# Overview of density, band gap and formation energy for crystals that contain potassium

For 18 crystals that contain potassium, the table lists density, band gap and formation energy. These are calculated values, obtained with PBE in VASP. The mean atomic mass follows from the formula alone and needs no calculation of this kind.

| crystal | density (g/cm³) | mean atomic mass (u) | band gap (eV) | formation energy (eV/atom) |
|---|---|---|---|---|
| K2Au8GeSn3 (Fmm2) | 10.2 | 149 | 0.00 | -0.2159 |
| KYTaAlO6 (P4mm) | 6.0 | 43 | 1.83 | -2.8985 |
| KLaZr2O6 (Amm2) | 5.2 | 46 | 3.27 | -3.2206 |
| CsK3Cd2Hg2Sb4 (Pm) | 5.0 | 114 | 0.00 | -0.3832 |
| KInPd (half-Heusler) | 4.9 | 87 | 0.00 | 0.0129 |
| K3Nb2SbO9 (P4/mmm) | 4.8 | 38 | 0.80 | -2.2056 |
| KZn2Ga2 (P4/nmm) | 4.6 | 62 | 0.00 | -0.0392 |
| K2HgSiSe4 (I-4) | 4.1 | 78 | 1.44 | -0.7601 |
| KGaBr3 (R3c) | 3.6 | 70 | 0.00 | -1.1698 |
| KLaSi4 (Pmmm) | 3.5 | 48 | 0.00 | -0.2060 |
| KLiBr3 (R-3c) | 3.3 | 57 | 0.00 | -1.2600 |
| CsKBr2 (R-3m) | 3.1 | 83 | 4.22 | -1.8437 |
| K4Na4Si3GeAs8 (C2) | 3.0 | 50 | 0.78 | -0.3714 |
| K8NbGaO8 (C2/m) | 2.6 | 34 | 0.00 | -1.4864 |
| K2Ba3SrCa2 (R3m) | 2.3 | 82 | 0.00 | 0.1167 |
| K5Br2N (P4/mmm) | 2.2 | 46 | 0.00 | -0.5976 |
| K5Ag3 (P3m1) | 2.1 | 65 | 0.00 | 0.0943 |
| KCl (zinc blende) | 1.4 | 37 | 4.73 | -1.8866 |

- The formation energy is highest for K2Ba3SrCa2, at 0.1167 eV/atom, and lowest for KLaZr2O6, at -3.2206 eV/atom.
- There is a general tendency for the formation energy to be lower where the band gap is larger.
- The trend breaks down for K4Na4Si3GeAs8 and K8NbGaO8. Although K4Na4Si3GeAs8 has the larger band gap of the two (0.78 eV and 0.00 eV), its formation energy is higher than that of K8NbGaO8 (-0.3714 eV/atom and -1.4864 eV/atom).
- The mean formation energy is -2.4528 eV/atom for the 4 crystals that contain oxygen and -0.6078 eV/atom for all the others.